**Results for films with (110) faces: density of states near the Fermi level and maximum atomic spin moment**

The following table contains calculated values of the density of states near the Fermi level and maximum atomic spin moment for 11 films with (110) faces. The calculations were performed in VASP with LDA. The geometries were taken from an earlier relaxation with PBEsol.

\begin{tabular}{lrrrr}
\hline
crystal & crystal structure & film & DOS within 0.2 eV of the Fermi level (states/eV per atom) & max. spin moment of an atom (μB) \\
\hline
Al2CoCu(110) & P4/mmm & 8.1 Å & 0.56 & 0.00 \\
CoSi(110) & CsCl type & 7.8 Å & 0.76 & 0.00 \\
TiTa2(110) & – & 14 Å, Ti at the surface & 1.85 & 0.00 \\
CoRu(110) & P4/mmm & 10.8 Å & 1.66 & 0.39 \\
AlCoCuW(110) & P4mm & 7.9 Å & 0.88 & 0.39 \\
TiFe2Sn(110) & Heusler & 6.3 Å & 1.18 & 1.14 \\
AlCoNiRu(110) & F-43m & 8.1 Å & 1.42 & 1.22 \\
CoNiPd2(110) & Pmmm & 8.5 Å & 1.48 & 1.92 \\
TiCrN2(110) & P4/mmm & 8.3 Å & 0.72 & 2.32 \\
Fe3Si(110) & Fm-3m & 3.9 Å & 1.19 & 2.52 \\
MnAlCo2(110) & Heusler & 9.9 Å & 1.03 & 2.82 \\
\hline
\end{tabular}

No clear relation between maximum atomic spin moment and density of states near the Fermi level is apparent in this table.